Calculated densities of states near the Fermi level of crystals of space group Cmmm

Calculations with r2SCAN+rVV10 in VASP 6.6.1 gave the densities of states near the Fermi level of 12 crystals of space group Cmmm. The table shows the results. A separate relaxation with r2SCAN gave the crystal structures used here. The mean atomic mass is not a calculated result. It follows from the formula.

| crystal | DOS within 0.2 eV of the Fermi level (states/eV per atom) | mean atomic mass (u) |
|---|---|---|
| CuIr | 1.030 | 128 |
| Ta2Se5 | 0.569 | 108 |
| TaSi | 0.386 | 105 |
| TaAl | 0.406 | 104 |
| TaWSi4 | 0.226 | 80 |
| TiMo | 1.122 | 72 |
| NbWSi4 | 0.246 | 65 |
| Cu2PbO3 | 0.324 | 64 |
| Al4CoCu2Pt | 0.218 | 61 |
| VWSi4 | 0.307 | 58 |
| Nb4CN3 | 0.377 | 53 |
| NbSi3C4 | 0.191 | 28 |

TiMo has the highest density of states near the Fermi level in the table, 1.122 states/eV per atom. NbSi3C4 has the lowest, 0.191 states/eV per atom. In most cases, a higher mean atomic mass comes with a higher density of states near the Fermi level. An exception is TaWSi4. Its mean atomic mass of 80 u is higher than the 53 u of Nb4CN3. Its density of states near the Fermi level of 0.226 states/eV per atom is lower than the 0.377 states/eV per atom of Nb4CN3. The series VWSi4 0.307 states/eV per atom, NbWSi4 0.246 states/eV per atom, TaWSi4 0.226 states/eV per atom changes one element down a group. Its density of states near the Fermi level goes down at each step. The mean density of states near the Fermi level is 0.271 states/eV per atom for the 5 crystals that contain silicon. It is 0.578 states/eV per atom for the remaining ones.